## Data set: maximum zone-centre phonon frequency without LO shift, density and elastic constant C33 of crystals of space group P-42m

This data set lists the maximum zone-centre phonon frequency without LO shift, density and elastic constant C33 of 7 crystals of space group P-42m. All values were calculated with GFN1-xTB in tblite 0.8.0.

```
crystal    max. phonon at Γ, no LO shift (cm⁻¹)  density (g/cm³)  C33 (GPa)
In4As2PN                                 375.69             5.57         78
Al4As2PN                                 403.56             3.33        101
Si14GeSn                                 462.24             2.68        124
ScGa6InN8                                536.09             5.61        138
YGa6InN8                                 543.93             5.88        132
B4SbAs2P                                 747.91             5.28        263
GeSnC14                                 1298.50             5.11        614
```

The highest elastic constant C33 in the table belongs to GeSnC14 (614 GPa), and the lowest to In4As2PN (78 GPa). Crystals with a higher elastic constant C33 generally also have a higher maximum zone-centre phonon frequency without LO shift, although the pattern is not without exceptions.

One counter-example is ScGa6InN8, whose elastic constant C33 of 138 GPa is higher than the 132 GPa of YGa6InN8. Even so, its maximum zone-centre phonon frequency without LO shift is lower, at 536.09 cm⁻¹ compared with 543.93 cm⁻¹. Splitting the table, the 4 crystals that contain nitrogen average 112 GPa in elastic constant C33, and the remainder 334 GPa.